# Distance to the site's neighbours and change in volume per atom computed for point defects in crystals that contain nitrogen

We used VASP 6.6.1 with SG4 to calculate the distance to the site's neighbours and change in volume per atom of 8 point defects in crystals that contain nitrogen, and the table summarizes what came out.

| crystal | crystal structure | defect | mean distance to neighbours (Å) | change in volume (%) |
|---|---|---|---|---|
| Y2CN2O2 | P6_3/mmc | Si-doped, cell of 42 atoms | 1.58 | 1.754 |
| BN | wurtzite | As-doped, cell of 72 atoms | 1.83 | 3.181 |
| AlGa7N8 | P3m1 | 4.17% C | 1.95 | 0.434 |
| Hf2CN4 | P-3m1 | Sn-doped, cell of 28 atoms | 2.09 | 0.833 |
| MoN | P6_3mc | 12.5% Ir | 2.24 | 1.164 |
| InN | wurtzite | Bi-doped, cell of 36 atoms | 2.30 | 1.508 |
| AlN | wurtzite | Cl-doped, cell of 72 atoms | 2.38 | 2.374 |
| LuYN2 | P-3m1 | 5.56% S | 2.59 | 2.129 |

Across this set, knowing the change in volume per atom of a crystal says little about its distance to the site's neighbours. The change in volume per atom is largest for As-doped BN (3.181 %) and smallest for AlGa7N8 with 4.17% C (0.434 %).